### Data set on films with (110) faces, with density of states near the Fermi level and work function

PBEsol calculations in Quantum ESPRESSO 7.5 gave the density of states near the Fermi level and work function listed here for 9 films with (110) faces. The crystal structures had been relaxed with PBE beforehand.

| crystal | crystal structure | film | DOS within 0.2 eV of the Fermi level (states/eV per atom) | work function (eV) |
|---|---|---|---|---|
| V(110) | bcc | 6.4 Å | 1.69 | 4.906 |
| Ni2SiGe(110) | Pmm2 | 9.1 Å | 0.29 | 4.742 |
| NiSi(110) | Pnma | 8.4 Å | 0.34 | 4.675 |
| FeNi(110) | – | 9 Å, Fe at the surface | 0.86 | 4.673 |
| Hf2CuPt(110) | – | 9 Å, Cu at the surface | 0.94 | 4.108 |
| NaBi(110) | P4/mmm | 4.9 Å | 0.34 | 3.016 |
| ZrN(110) | rock salt | 8.1 Å | 0.53 | 2.982 |
| HfTiN2(110) | P4/mmm | 11.1 Å | 0.40 | 2.570 |
| K(110) | bcc | 7.5 Å | 0.89 | 2.443 |

In density of states near the Fermi level, the table spanned 0.29 states/eV per atom (Ni2SiGe(110)) to 1.69 states/eV per atom (V(110)). The work function and the density of states near the Fermi level did not follow each other in any clear way here. Although Ni2SiGe(110) and FeNi(110) were close in work function (4.742 eV, 4.673 eV), their density of states near the Fermi level was not: 0.29 states/eV per atom for Ni2SiGe(110), 0.86 states/eV per atom for FeNi(110).